Table of films with (11-20) faces with minimum direct gap, electron affinity and ionisation energy

We tabulate the minimum direct gap, electron affinity and ionisation energy for 7 films with (11-20) faces. Every entry was calculated. The method is revPBE, and the program is PySCF. The structures used here come from a relaxation with PBE.

| crystal | crystal structure | film | minimum direct gap (eV) | electron affinity (eV) | ionisation energy (eV) |
|---|---|---|---|---|---|
| Al2GaSb2As(11-20) | P3m1 | 6.4 Å | 0.3 | 4.6 | 4.8 |
| B2PN(11-20) | R3m | 7.3 Å | 0.9 | 4.7 | 5.0 |
| B2SbP(11-20) | P3m1 | 3.5 Å | 0.9 | 4.2 | 5.0 |
| AlInAsP(11-20) | P3m1 | 10.3 Å | 1.4 | 3.8 | 5.1 |
| HgZnTe2(11-20) | R3m | 4.5 Å | 2.0 | 3.3 | 5.2 |
| GaInAsN(11-20) | P3m1 | 3.8 Å | 1.8 | 3.5 | 5.2 |
| Cd3SeS2(11-20) | P3m1 | 6.4 Å | 1.8 | 3.9 | 5.7 |

Crystals with a larger minimum direct gap mostly have a higher ionisation energy as well. This is a tendency, not a strict rule. Compare HgZnTe2(11-20) with Cd3SeS2(11-20). The minimum direct gap is larger for HgZnTe2(11-20), at 2.0 eV against 1.8 eV. The ionisation energy of HgZnTe2(11-20), 5.2 eV, is nevertheless lower than that of Cd3SeS2(11-20), 5.7 eV. The minimum direct gap ranges from 0.3 eV to 2.0 eV. The low end is Al2GaSb2As(11-20). The high end is HgZnTe2(11-20).